This table covers 12 crystals of four elements. Its columns give the maximum atomic spin moments. The numbers come from HSE06 calculations run in the unnamed code. The crystal structures were relaxed before these calculations. This was done with another method, LDA. The column with the mean atomic mass needs no calculation. You can get it from the formula alone.

```
crystal      structure  mean atomic mass (u)  max. spin moment of an atom (μB)
EuTi2PbO6        I-42m                 55.09                              6.69
MnCd2NiO4         P3m1                 50.31                              3.84
La2MnFeO6        Fm-3m                 48.46                              3.62
BaSr2Co3O6          C2                 48.78                              2.35
La2TiVO6         Fm-3m                 47.26                              1.69
BaRu2PbO6         Imm2                 64.27                              1.08
TiVPb2S6          Pmm2                 70.56                              0.97
KTiSeS            Pmm2                 49.50                              0.80
RbTiSeS           Pmm2                 61.09                              0.80
Sr2Cu3Cl2O4     I4/mmm                 45.52                              0.75
Ca2Cu3Cl2O4     I4/mmm                 36.88                              0.75
Sr3MgIrO6         R-3c                 52.31                              0.51
```

We looked for a connection between the maximum atomic spin moment and the mean atomic mass. In this table, none is clearly visible. Let us start with the maximum atomic spin moment. EuTi2PbO6 has the largest maximum atomic spin moment in the table, at 6.69 μB. Sr3MgIrO6 has the smallest, at 0.51 μB.